The mean nearest-neighbour distance and effective electron mass of 11 crystals that contain lithium are listed below. They were computed with VASP, using rSCAN.

```
crystal               mean nearest-neighbour distance (Å)  electron mass (mₑ)
LiAlTe2 (I-42d)                                    2.6649                0.38
LiGaSeS (I2_12_12_1)                               2.3597                0.31
LiBiO3 (R-3)                                       2.0970                0.38
LiGaSe2 (I-42d)                                    2.4464                0.27
LiPF4 (P-43m)                                      1.8438                2.04
LiInTe2 (I-42d)                                    2.7792                0.24
Li3Sb (P6_3/mmc)                                   2.7091                0.29
LiRePb2O6 (Fm-3m)                                  2.0871                0.73
LiGaF4 (P-43m)                                     1.7924                0.72
Li2AlGaO4 (C2/m)                                   1.9672                0.49
Li2AlGaO4 (Pmn2_1)                                 1.8237                0.43
```

The effective electron mass is largest for LiPF4, with 2.04 mₑ. It is smallest for LiInTe2, with 0.24 mₑ. As a tendency, the effective electron mass is smaller in crystals whose mean nearest-neighbour distance is larger. This does not hold for every pair.

LiRePb2O6 does not fit the pattern when set beside Li2AlGaO4 (Pmn2_1). Its mean nearest-neighbour distance is larger (2.0871 Å against 1.8237 Å). Its effective electron mass is larger (0.73 mₑ against 0.43 mₑ). LiPF4 and Li2AlGaO4 (Pmn2_1) are close in mean nearest-neighbour distance (1.8438 Å, 1.8237 Å). They differ clearly in effective electron mass (2.04 mₑ, 0.43 mₑ).